The following table gives calculated values of band gap, electron affinity and ionisation energy for 6 sheets that contain gallium. The calculations were carried out in VASP at the HSE06 level. All calculations start from crystal structures that had been relaxed beforehand with PBE.

| crystal | band gap (eV) | electron affinity (eV) | ionisation energy (eV) |
|---|---|---|---|
| GaAgBr4 | 2.636 | 4.471 | 7.11 |
| AlGa5Te5Se | 2.106 | 3.592 | 5.70 |
| Ga2In2Te2SeS | 2.002 | 4.045 | 6.05 |
| Ga2In2TeS3 | 1.951 | 4.077 | 6.03 |
| GaAuBr4 | 1.766 | 4.527 | 6.29 |
| GaCuBr4 | 1.743 | 4.582 | 6.32 |

Crystals with a larger electron affinity tend to have a smaller band gap, although the trend is not strict. An exception to the trend appears when GaAgBr4 is compared with Ga2In2Te2SeS. The electron affinity of GaAgBr4, 4.471 eV, is larger than that of Ga2In2Te2SeS, 4.045 eV, and still its band gap is larger, 2.636 eV against 2.002 eV. Of all the crystals listed, GaAgBr4 shows the largest band gap (2.636 eV) and GaCuBr4 the smallest (1.743 eV).